# Table of lattice parameter b and lattice parameter a for crystals of space group Pmm2 that contain selenium

For 8 crystals of space group Pmm2 that contain selenium, we worked out the lattice parameter b and lattice parameter a. The method was rev-vdW-DF2, and the program was Quantum ESPRESSO. The table shows the values.

| crystal | b (Å) | a (Å) |
|---|---|---|
| ReW2MoSe8 | 13.14 | 3.278 |
| W3MoSe8 | 13.10 | 3.302 |
| WMo3Se8 | 13.08 | 3.302 |
| NbReW2Se8 | 13.12 | 3.314 |
| NbW2MoSe8 | 12.96 | 3.342 |
| TaNbWMoSe8 | 12.96 | 3.374 |
| Sn4Se3S | 11.96 | 4.219 |
| Pb4Se3S | 12.26 | 4.323 |

Crystals with a larger lattice parameter b mostly have a smaller lattice parameter a. This is a trend, not a strict rule. An exception is NbReW2Se8. Its lattice parameter b is larger than that of WMo3Se8, at 13.12 Å against 13.08 Å. Its lattice parameter a is larger, though, at 3.314 Å against 3.302 Å. The lattice parameter a is largest for Pb4Se3S, at 4.323 Å. It is smallest for ReW2MoSe8, at 3.278 Å. We split the table into two groups. The 5 crystals that contain molybdenum have a mean lattice parameter a of 3.320 Å. The others average 3.952 Å.